**Comparison of crystals of space group P-6m2 that contain tellurium by calculated density and lattice parameter a**

Calculations with PBEsol in the unnamed code were carried out for 14 crystals of space group P-6m2 that contain tellurium. The resulting density and lattice parameter a are summarized in the table.

```
crystal,density (g/cm³),a (Å)
Mn2TeSe,6.7,3.81
Ni2TeSe,8.3,3.83
ScZn2Te3H,6.7,3.88
ScZn2Te3F,6.6,3.93
Cu2TeSe,7.7,4.00
Mg2TeSe,4.6,4.00
ScZn2Te3Cl,6.1,4.19
Ca2TeSe,4.2,4.23
Y2BeAs2Te,4.5,4.33
Na2LiCuTe2,4.4,4.46
Ce2BeAs2Te,5.1,4.48
La2BeAs2Te,4.8,4.60
Mg4As2Te,3.0,4.62
Ca3SiTe,3.1,4.79
```

Values of the lattice parameter a range from 3.81 Å for Mn2TeSe to 4.79 Å for Ca3SiTe. An inverse relation between lattice parameter a and density is seen: the crystals with a larger lattice parameter a mostly show a lower density.

One deviation is seen for La2BeAs2Te compared with Ca2TeSe: the lattice parameter a is larger for La2BeAs2Te (4.60 Å) than for Ca2TeSe (4.23 Å), whereas the density of La2BeAs2Te (4.8 g/cm³) is higher than that of Ca2TeSe (4.2 g/cm³). The 4 crystals that contain arsenic have a mean lattice parameter a of 4.51 Å, compared with 4.11 Å for the remaining crystals.